Below are the surface energy and band gap of 8 films that contain aluminium. Every value was computed with PBEsol using VASP 6.6.1.

\begin{tabular}{lrrrr}
\hline
crystal & crystal structure & film & surface energy (J/m²) & band gap (eV) \\
\hline
Zr2AlN3(001) & I4/mmm & 13.3 Å & 1.81 & 0.0 \\
LiAlH4(110) & P-43m & 8.5 Å & 0.23 & 3.5 \\
GaAlSb2(11-20) & P3m1 & 8.7 Å & 0.53 & 0.9 \\
AlCu3(100) & Pmmn & 8.3 Å & 1.55 & 0.0 \\
Al2In3P5(100) & I-4m2 & 4.0 Å & 0.65 & 1.6 \\
LaAlH6(11-20) & R-3m & 9.7 Å & 0.56 & 2.0 \\
AlMoSi(0001) & P3\_212 & 4.4 Å & 2.11 & 0.0 \\
AlCu(010) & P2\_1/m & 8.1 Å & 1.55 & 0.0 \\
\hline
\end{tabular}

Crystals with a larger band gap mostly show a lower surface energy, with some exceptions. One exception is Al2In3P5(100) against GaAlSb2(11-20): Al2In3P5(100) has the larger band gap (1.6 eV against 0.9 eV), yet its surface energy is higher, at 0.65 J/m² compared with 0.53 J/m². Of all the entries, AlMoSi(0001) comes out with the highest surface energy (2.11 J/m²) and LiAlH4(110) with the lowest surface energy (0.23 J/m²).